Here I have collected effective hole mass, band gap and effective electron mass for 7 crystals that contain cadmium. All values were calculated with PBEsol, using GPAW 26.7.0. All structures had first been relaxed using PBE.

| crystal | hole mass (mₑ) | band gap (eV) | electron mass (mₑ) |
|---|---|---|---|
| CdPbF4 (P4/mmm) | 2.337 | 2.8 | 0.482 |
| Mg2Cd2TeSe3 (Pmm2) | 0.609 | 0.9 | 0.115 |
| CdZnS2 (P3m1) | 0.381 | 1.1 | 0.130 |
| Zn2CdHgS4 (P3m1) | 0.276 | 0.6 | 0.093 |
| MgZnCdTe3 (P3m1) | 0.212 | 0.9 | 0.090 |
| MgCd3Te4 (Amm2) | 0.187 | 0.8 | 0.075 |
| ZnCd3Se4 (P3m1) | 0.145 | 0.4 | 0.050 |

On the whole, the effective electron mass rises with the band gap: where the band gap is larger, the effective electron mass is mostly larger too. MgZnCdTe3 and Zn2CdHgS4 go against this tendency. MgZnCdTe3 has the larger band gap (0.9 eV against 0.6 eV), yet its effective electron mass is smaller (0.090 mₑ against 0.093 mₑ). Of all entries, CdPbF4 shows the largest band gap (2.8 eV) and ZnCd3Se4 the smallest (0.4 eV).